# The maximum zone-centre phonon frequency without LO shift, Young's modulus, linear thermal expansion coefficient at 300 K and Poisson's ratio of crystals that contain lanthanum

For 7 crystals that contain lanthanum, the table gives the maximum zone-centre phonon frequency without LO shift, Young's modulus, linear thermal expansion coefficient at 300 K and Poisson's ratio. These are calculated values, obtained with PET-OMAD-S in UPET.

```
crystal     structure  max. phonon at Γ, no LO shift (cm⁻¹)  Young's modulus (GPa)  linear thermal expansion at 300 K (×10⁻⁶/K)  Poisson's ratio
LaIr2Si2       I4/mmm                                404.70                 252.65                                          4.5           0.2266
LaIr2     cubic Laves                                182.91                 149.81                                          9.0           0.3567
LaNi2Si2       I4/mmm                                333.92                 149.60                                         12.1           0.2887
LaNbO4           C2/c                                759.96                  95.34                                          7.0           0.3641
LaIn3      Cu3Au type                                138.24                  70.91                                         19.8           0.2967
LaTl3      Cu3Au type                                107.90                  50.19                                         24.7           0.3241
LaBi3      Cu3Au type                                 98.49                  28.04                                         24.6           0.4082
```

The linear thermal expansion coefficient at 300 K is largest for LaTl3, with 24.7 ×10⁻⁶/K, and smallest for LaIr2Si2, with 4.5 ×10⁻⁶/K. The maximum zone-centre phonon frequency without LO shift and the linear thermal expansion coefficient at 300 K tend to move in opposite directions, so a higher maximum zone-centre phonon frequency without LO shift usually comes with a smaller linear thermal expansion coefficient at 300 K. Compare LaNi2Si2 and LaIr2. The maximum zone-centre phonon frequency without LO shift is higher for LaNi2Si2 (333.92 cm⁻¹ against 182.91 cm⁻¹), but the linear thermal expansion coefficient at 300 K of LaNi2Si2 is larger (12.1 ×10⁻⁶/K against 9.0 ×10⁻⁶/K), contrary to the trend.